For 10 crystals of space group P2/m, the table lists densities of states near the Fermi level. These are calculated values, obtained with LDA in SIESTA. I should mention that the crystal structures were relaxed beforehand with PBE+D3(BJ), not with the method used here. The mean atomic masses come straight from the chemical formulae rather than from the calculations.

| crystal | mean atomic mass (u) | DOS within 0.2 eV of the Fermi level (states/eV per atom) |
|---|---|---|
| TaPtTe4 | 147.74 | 0.62 |
| HfTaTe2S2 | 113.13 | 0.49 |
| NbBiSe4 | 102.96 | 0.20 |
| NbBiP2I2 | 102.94 | 0.47 |
| HfMoSe4 | 98.39 | 0.59 |
| HfTaSe2S2 | 96.92 | 0.35 |
| TiSnSe4 | 80.41 | 0.31 |
| VPtSe2S2 | 78.01 | 0.46 |
| VBiS4 | 64.69 | 0.36 |
| YScCl2 | 51.19 | 1.10 |

Of all the crystals here, YScCl2 has the highest density of states near the Fermi level (1.10 states/eV per atom) and NbBiSe4 the lowest (0.20 states/eV per atom). The density of states near the Fermi level does not follow the mean atomic mass in any clear way in this set. If you take the 5 crystals that contain selenium, their mean density of states near the Fermi level comes to 0.38 states/eV per atom, against 0.61 states/eV per atom for the remainder.